Computed mean nearest-neighbour distance and minimum direct gap of single layers that contain nitrogen

The following 9 single layers that contain nitrogen were calculated with PBE+D3(BJ). The program was VASP. The table shows their mean nearest-neighbour distance and minimum direct gap.

\begin{tabular}{lrr}
\hline
crystal & mean nearest-neighbour distance (Å) & minimum direct gap (eV) \\
\hline
BiAsN2F2 & 1.8306 & 2.333 \\
BNO2 & 1.4412 & 0.350 \\
ZrNCl & 2.3369 & 2.147 \\
Ga4N3Cl3 & 1.9693 & 2.242 \\
ZrHf2TiBr4N4 & 2.2729 & 1.415 \\
Ta2PdBr3N3 & 2.1406 & 0.973 \\
HfTi3N4Cl4 & 2.1596 & 0.821 \\
TiBrN & 2.2007 & 0.604 \\
Hf2IBrN2 & 2.4156 & 2.269 \\
\hline
\end{tabular}

In this table, the mean nearest-neighbour distance and the minimum direct gap show no clear relation. The minimum direct gap reaches its maximum for BiAsN2F2 and its minimum for BNO2. The two values are 2.333 eV and 0.350 eV.